**Calculated minimum direct gap and lattice parameter a of crystals of space group P-3m1 that contain oxygen**

The table lists the minimum direct gap and lattice parameter a of 6 crystals of space group P-3m1 that contain oxygen, calculated with PBEsol+U in SIESTA 5.4.2. The formula alone fixes the mean atomic mass, so it is not a result of the calculations.

```
crystal     minimum direct gap (eV)  mean atomic mass (u)   a (Å)
AlGaCu2O4                     2.610                  36.0  2.9210
AlInCu2O4                     1.734                  41.6  3.0853
GaInCu2O4                     1.397                  47.0  3.1532
AlIn2Cu3O6                    1.356                  45.3  3.1612
ScIn2Cu3O6                    1.217                  46.8  3.2796
GaIn2Cu3O6                    1.188                  48.8  3.2082
```

Where the lattice parameter a is larger, the minimum direct gap tends to be smaller. An exception: ScIn2Cu3O6 has a larger lattice parameter a than GaIn2Cu3O6 (3.2796 Å against 3.2082 Å), and still its minimum direct gap of 1.217 eV is larger than that of GaIn2Cu3O6, 1.188 eV. The largest lattice parameter a belongs to ScIn2Cu3O6, at 3.2796 Å, and the smallest lattice parameter a to AlGaCu2O4, at 2.9210 Å. The 3 crystals that contain aluminium have a mean lattice parameter a of 3.0558 Å, the others one of 3.2137 Å.